Calculated values only: density and mean nearest-neighbour distance of 15 crystals of space group R-3c that contain oxygen, obtained with SevenNet 0.13.0 at the SevenNet-0 level. The mean atomic mass is not a calculated result. It follows directly from the formula.

```
crystal	density (g/cm³)	mean nearest-neighbour distance (Å)	mean atomic mass (u)
CaCO3	2.6	1.52	20
SrSnO3	6.1	2.17	51
DyAlO3	7.6	1.98	47
TeO3	6.0	1.95	44
LaInO3	6.9	2.21	60
Ga2O3	6.2	1.95	37
Lu2O3	9.7	2.19	80
Ba4HfO6	6.5	2.37	75
Sc2O3	3.8	2.08	28
Ba4ZrO6	5.8	2.39	67
TiHgO3	8.3	2.06	59
MgCO3	2.9	1.46	17
CuOsO3	9.4	1.94	60
Rb3CuO2	4.0	2.36	59
SrNbO3	5.6	2.17	46
```

Between MgCO3 (1.46 Å) and Ba4ZrO6 (2.39 Å) lies the whole spread of mean nearest-neighbour distance in this table. A higher mean atomic mass tends to come with a larger mean nearest-neighbour distance in this set. Not every pair fits. CuOsO3 has 60 u for the mean atomic mass and SrNbO3 has 46 u, but the mean nearest-neighbour distance of CuOsO3 (1.94 Å) is smaller than that of SrNbO3 (2.17 Å).